Calculated Grüneisen parameter and mean nearest-neighbour distance of crystals of two elements

Using Quantum ESPRESSO 7.5 with PBEsol, I calculated the Grüneisen parameter and mean nearest-neighbour distance of 11 crystals of two elements, and these are the values.

| crystal | Grüneisen parameter at 300 K | mean nearest-neighbour distance (Å) |
|---|---|---|
| NbO (Pm-3m) | 1.441 | 2.10 |
| SnC (zinc blende) | 0.856 | 2.18 |
| AlNi (CsCl type) | 1.926 | 2.48 |
| Cu2Au (cubic Laves) | 2.812 | 2.55 |
| Cu3Pd (Cu3Au type) | 2.121 | 2.58 |
| AlOs (CsCl type) | 1.958 | 2.59 |
| LiAg (CsCl type) | 1.940 | 2.69 |
| Nb7Au (Im-3m) | 1.810 | 2.82 |
| Pt3Sn (Cu3Au type) | 3.167 | 2.83 |
| BaZn (R-3m) | 1.116 | 3.44 |
| CsBr (rock salt) | 1.635 | 3.59 |

The largest mean nearest-neighbour distance I found is that of CsBr (3.59 Å). The smallest mean nearest-neighbour distance is that of NbO (2.10 Å). Across these crystals, the mean nearest-neighbour distance shows no clear dependence on the Grüneisen parameter.